For 10 crystals that contain aluminium, we calculated the elastic constant C12, volume per atom and Poisson's ratio with GFN1-xTB, using tblite 0.8.0. The results are collected in the following table.

| crystal | structure | C12 (GPa) | volume per atom (Å³) | Poisson's ratio |
|---|---|---|---|---|
| AlB5P6 | P-6m2 | 173 | 17.721 | 0.3325 |
| GaAlP2 | P3m1 | 47 | 21.922 | 0.2673 |
| Al2Ga6As7P | P3m1 | 39 | 23.221 | 0.2747 |
| Al3As2P | P6_3mc | 53 | 21.500 | 0.3024 |
| Al5As2P3 | R3m | 46 | 21.490 | 0.2892 |
| Al4InP5 | R3m | 47 | 22.475 | 0.2939 |
| Al3As2P | I-4m2 | 32 | 21.525 | 0.3004 |
| Al2InP3 | P3m1 | 49 | 23.111 | 0.3047 |
| Al7As3P4 | R3m | 47 | 21.453 | 0.2881 |
| Al2AsP | R-3m | 61 | 16.795 | 0.3119 |

- The elastic constant C12 is highest for AlB5P6 (173 GPa) and lowest for Al3As2P (I-4m2) (32 GPa).
- On the whole, a higher elastic constant C12 tends to come with a higher Poisson's ratio.
- An exception: GaAlP2 has an elastic constant C12 of 47 GPa and Al3As2P (I-4m2) one of 32 GPa, so the elastic constant C12 of GaAlP2 is higher. Even so, the Poisson's ratio of GaAlP2 (0.2673) is lower than that of Al3As2P (I-4m2) (0.3004).